This page lists the Drude plasma energy and transverse speed of sound of 15 crystals with the rock-salt structure. I calculated all values with PBEsol in Quantum ESPRESSO 7.5.

| crystal | Drude plasma energy (eV) | transverse speed of sound (km/s) |
|---|---|---|
| TiC | 3.58 | 6.1 |
| SnSb | 8.95 | 2.0 |
| ScP | 3.25 | 4.4 |
| TaN | 10.94 | 2.9 |
| LaSe | 5.62 | 2.3 |
| ScAs | 3.15 | 3.4 |
| TaC | 8.30 | 4.0 |
| NbC | 7.59 | 5.2 |
| HfC | 3.55 | 3.8 |
| LaS | 5.97 | 2.7 |
| HfB | 7.13 | 2.8 |
| ZrN | 8.92 | 4.6 |
| ZrC | 3.21 | 5.1 |
| VC | 6.27 | 6.2 |
| YAs | 2.55 | 3.1 |

I see no clear relation between transverse speed of sound and Drude plasma energy in this table. I find a steady drop in transverse speed of sound along TiC 6.1 km/s, ZrC 5.1 km/s, HfC 3.8 km/s, as one element moves down its group.

The highest transverse speed of sound in the table belongs to VC (6.2 km/s), the lowest to SnSb (2.0 km/s). Of the entries, 6 contain carbon. Their mean transverse speed of sound is 5.1 km/s, while the other crystals come to 3.1 km/s.